### Calculated minimum optical phonon frequency, mean nearest-neighbour distance and maximum zone-centre phonon frequency without LO shift of crystals of space group Pmm2

The following table gives minimum optical phonon frequency, mean nearest-neighbour distance and maximum zone-centre phonon frequency without LO shift for 7 crystals of space group Pmm2. The values were obtained with PBE, as implemented in GPAW.

| crystal | min. optical phonon at Γ (cm⁻¹) | mean nearest-neighbour distance (Å) | max. phonon at Γ, no LO shift (cm⁻¹) |
|---|---|---|---|
| TaNb3Sb4 | 52.57 | 2.800 | 232.3 |
| ZnPbSeS | 50.35 | 2.593 | 233.7 |
| ZnCdSeS | 60.50 | 2.460 | 255.8 |
| ScCuSO | 88.21 | 2.118 | 439.6 |
| InBSbAs | 40.48 | 2.301 | 617.9 |
| ZrTiPb2O6 | 44.57 | 2.039 | 721.9 |
| SiGe2C | 128.50 | 2.084 | 738.5 |

The mean nearest-neighbour distance ranges from 2.039 Å for ZrTiPb2O6 to 2.800 Å for TaNb3Sb4. The mean nearest-neighbour distance and the maximum zone-centre phonon frequency without LO shift tend to run in opposite directions: a larger mean nearest-neighbour distance usually comes with a lower maximum zone-centre phonon frequency without LO shift. InBSbAs does not follow this tendency: its mean nearest-neighbour distance is larger than that of ScCuSO (2.301 Å compared with 2.118 Å), yet its maximum zone-centre phonon frequency without LO shift is higher (617.9 cm⁻¹ compared with 439.6 cm⁻¹).